Effective electron mass and band gap, crystals that contain oxygen

Table lists 11 crystals that contain oxygen with effective electron mass and band gap, calculated with PBE in SIESTA. Geometry from a prior relaxation with PBEsol. Mean atomic mass: taken from the formula, not computed.

| crystal | structure | mean atomic mass (u) | electron mass (mₑ) | band gap (eV) |
|---|---|---|---|---|
| ScAl3O6 | R3 | 22.2 | 2.479 | 5.178 |
| Mg3AlGaO6 | R3m | 24.1 | 0.335 | 3.068 |
| NaLiNb2O6 | R3 | 31.2 | 1.195 | 3.063 |
| AlGa3O6 | Cm | 33.2 | 0.278 | 2.688 |
| InHO2 | Pa-3 | 37.0 | 0.199 | 1.717 |
| ScNb2InO8 | P2 | 39.5 | 1.868 | 3.221 |
| Zr3GeO8 | Amm2 | 39.5 | 0.749 | 2.587 |
| SiSn3O8 | C2/m | 42.7 | 0.221 | 1.214 |
| BaCaZr2O6 | Amm2 | 45.6 | 0.774 | 3.331 |
| PbSO4 | Pmn2_1 | 50.5 | 0.796 | 4.139 |
| Hg6Si2O7 | C2/m | 91.4 | 0.474 | 1.497 |

Crystals with a larger effective electron mass mostly have a larger band gap as well. Counterexample: effective electron mass of NaLiNb2O6 is larger than that of BaCaZr2O6 (1.195 mₑ, 0.774 mₑ), yet the band gap of NaLiNb2O6 is smaller (3.063 eV, 3.331 eV). Of all entries, ScAl3O6 has the largest effective electron mass and InHO2 the smallest (2.479 mₑ and 0.199 mₑ). Measured band gaps are usually larger than those from PBE.